The table lists the density, density of states near the Fermi level and lattice parameter a of 8 crystals of space group I422, all calculated with PBE in Quantum ESPRESSO.

```
crystal	density (g/cm³)	DOS within 0.2 eV of the Fermi level (states/eV per atom)	a (Å)
HgPtPb4	12.544	0.4	7.56
NiHgPb4	11.498	0.5	7.53
HgPdPb4	11.621	0.4	7.52
Zr4CoHg	8.479	1.3	6.79
TiFeSb4	7.725	0.7	6.65
Al4NiPt	6.550	0.4	6.02
Al4CuRu	4.881	0.5	5.99
Al4CoPt	6.554	0.6	5.94
```

Crystals with a higher density mostly have a larger lattice parameter a as well. Compare HgPdPb4 and NiHgPb4. The density of HgPdPb4 is higher, 11.621 g/cm³ against 11.498 g/cm³, but its lattice parameter a is smaller: 7.52 Å against 7.53 Å.